Calculated density and maximum zone-centre phonon frequency without LO shift of crystals that contain sulfur

Listed here are 11 crystals that contain sulfur with their density and maximum zone-centre phonon frequency without LO shift. The values come from calculations with MACE-MPA-0, run in MACE.

| crystal | structure | density (g/cm³) | max. phonon at Γ, no LO shift (cm⁻¹) |
|---|---|---|---|
| MnSnS3 | R3 | 4.08 | 268.18 |
| In6SiS | P-6m2 | 5.12 | 268.32 |
| BePbS2 | R-3m | 6.20 | 280.09 |
| NaAgS | I4/mmm | 3.20 | 332.25 |
| GaInS2 | I222 | 4.25 | 340.35 |
| ZnCu2GeS4 | Ama2 | 4.23 | 351.23 |
| BaSrZr2S6 | P-6m2 | 3.85 | 357.20 |
| NaLaTi2S6 | P4/mmm | 3.49 | 359.63 |
| Ba4Cu2S3O3 | Cm | 5.00 | 467.06 |
| SrCuSO | Cmcm | 4.28 | 479.01 |
| In8Te3SO8 | P4/mmm | 6.94 | 543.37 |

The maximum zone-centre phonon frequency without LO shift gives little guide to the density here. A mean maximum zone-centre phonon frequency without LO shift of 496.48 cm⁻¹ holds for the 3 crystals that contain oxygen. For the remaining crystals it is 319.66 cm⁻¹. Between MnSnS3, at 268.18 cm⁻¹, and In8Te3SO8, at 543.37 cm⁻¹, lie all other maximum zone-centre phonon frequencies without LO shift of the table.